The entries in the table are the band gaps of 20 crystals that contain oxygen, computed with r2SCAN+D3(BJ) in VASP. The crystal structures used here had been relaxed beforehand with PBEsol. The mean atomic mass is simply obtained from the formula, whereas the other values come from the calculations.

```
crystal                    band gap (eV)  mean atomic mass (u)
SiO2 (P3_221)                        6.5                    20
BaSrP4O12 (P2/m)                     5.8                    30
Al2O3 (C2/c)                         5.3                    20
Mg5ZnO6 (P-3m1)                      4.2                    24
MgO (wurtzite)                       4.2                    20
SrCaO2 (Pnma)                        3.7                    40
RbLiH2O2 (Pm)                        3.5                    21
SnO2 (Fddd)                          2.6                    50
MgHgSi2O6 (R3)                       2.6                    38
BaSn2PbO6 (P4/mmm)                   2.0                    68
LiAgH2O2 (Pma2)                      2.0                    25
LaIn2BiO6 (P-3m1)                    1.8                    67
AlInCu2O4 (C2/m)                     1.3                    42
GaInCdO4 (R3m)                       1.2                    52
InCuO2 (P6_3/mmc)                    0.7                    53
Ag2O (Pn-3m)                         0.3                    77
ZnSn5O6 (P-3m1)                      0.0                    63
InSnBrO3 (Pmmm)                      0.0                    60
BaGeO3 (cubic perovskite)            0.0                    52
InCuO (Cmme)                         0.0                    65
```

- Taking the 6 crystals that contain indium as one group and the rest as another, the mean band gap comes to 0.8 eV and 3.0 eV.
- As a rule, though not always, a crystal with a larger band gap has a lower mean atomic mass.
- BaSn2PbO6 and BaGeO3 show that the rule can fail. The band gap is larger for BaSn2PbO6 (2.0 eV) than for BaGeO3 (0.0 eV), whereas the mean atomic mass is higher for BaSn2PbO6 (68 u) than for BaGeO3 (52 u).